Calculations with PET-OMat-S in UPET have given us the Debye temperature and Young's modulus of 15 crystals that contain iron, which are set out in the table below.

```
crystal         structure  elastic Debye temperature (K)  Young's modulus (GPa)
ThGd2Fe9              R3m                          260.9                   94.8
ThAl8Fe4           I4/mmm                          507.0                  201.2
TaFeO4              I-4m2                          393.4                  133.7
GaFe            CsCl type                          372.7                  151.7
Fe2Co4Ni             C2/m                          394.6                  161.3
Fe3Ni2Pd             C2/m                          380.4                  162.5
FeAu3          Cu3Au type                          115.0                   35.0
MnFe4Co6Ni5          Fmmm                          437.7                  192.4
FeSe            NiAs type                          224.6                   54.7
Fe8Te6SeS            Amm2                          200.8                   44.7
FeCo            CsCl type                          454.1                  205.7
FeNi4S8              R-3m                          328.4                   70.0
NbFeSb       half-Heusler                          409.5                  220.2
MnFe2Ge           Heusler                          504.4                  265.4
Ta3Fe               Fm-3m                          265.8                  168.0
```

In most cases, the crystals whose Debye temperature is higher are also those whose Young's modulus is higher. The comparison between TaFeO4 and Ta3Fe runs the other way. Although the Debye temperature of TaFeO4 is higher, at 393.4 K against 265.8 K, its Young's modulus is lower, at 133.7 GPa against 168.0 GPa. Of all the entries, MnFe2Ge shows the highest Young's modulus, namely 265.4 GPa, and FeAu3 the lowest, namely 35.0 GPa.